Calculated maximum atomic spin moment, volume per atom and degree of spin polarisation near the Fermi level for crystals with the rock-salt structure

This data set contains 9 crystals with the rock-salt structure. For each, VASP with LDA provides the calculated maximum atomic spin moment, volume per atom and degree of spin polarisation near the Fermi level.

```
crystal	max. spin moment of an atom (μB)	volume per atom (Å³)	degree of spin polarisation (%)
DyAs	4.74	22.8	97
CoO	1.74	8.4	64
MnSe	3.53	16.5	37
TbAs	5.80	23.1	97
SmTe	5.54	30.8	97
GdN	6.80	14.6	51
ErAs	2.58	22.7	93
FeO	3.36	9.1	41
SmBi	5.34	32.1	90
```

CoO shows the smallest volume per atom (8.4 Å³), while SmBi shows the largest (32.1 Å³). The data show a tendency for the degree of spin polarisation near the Fermi level to follow the volume per atom, so crystals with a larger volume per atom mostly show a higher degree of spin polarisation near the Fermi level. Compare MnSe with CoO: MnSe has a larger volume per atom (16.5 Å³ against 8.4 Å³), and still its degree of spin polarisation near the Fermi level is lower (37 % against 64 %).